VASP was used with r2SCAN to calculate the Fermi velocity and density of states near the Fermi level of 8 crystals of space group R-3m. The table gives the results. Relaxation of the structures was done first, with PBEsol. The column of mean atomic mass is not output of the calculations. It is taken from the formula.

| crystal | mean atomic mass (u) | mean Fermi velocity (×10⁵ m/s) | DOS within 0.2 eV of the Fermi level (states/eV per atom) |
|---|---|---|---|
| TaRu | 141.0 | 4.37 | 1.09 |
| Cd2TeS | 96.1 | 4.89 | 0.20 |
| CoPd | 82.7 | 3.88 | 1.02 |
| Mo2N | 68.6 | 4.21 | 0.53 |
| ZrSnS2 | 68.5 | 5.79 | 0.53 |
| AlNiCu2 | 53.2 | 4.55 | 0.58 |
| Ti2CN | 30.4 | 6.38 | 0.31 |
| Li | 6.9 | 8.38 | 0.45 |

Where the Fermi velocity is higher, the density of states near the Fermi level is mostly lower. Li and Cd2TeS break the tendency. With 8.38 ×10⁵ m/s, the Fermi velocity of Li is higher than the 4.89 ×10⁵ m/s of Cd2TeS. Its density of states near the Fermi level, 0.45 states/eV per atom, is higher than the 0.20 states/eV per atom of Cd2TeS. The density of states near the Fermi level ranges from 0.20 states/eV per atom for Cd2TeS to 1.09 states/eV per atom for TaRu.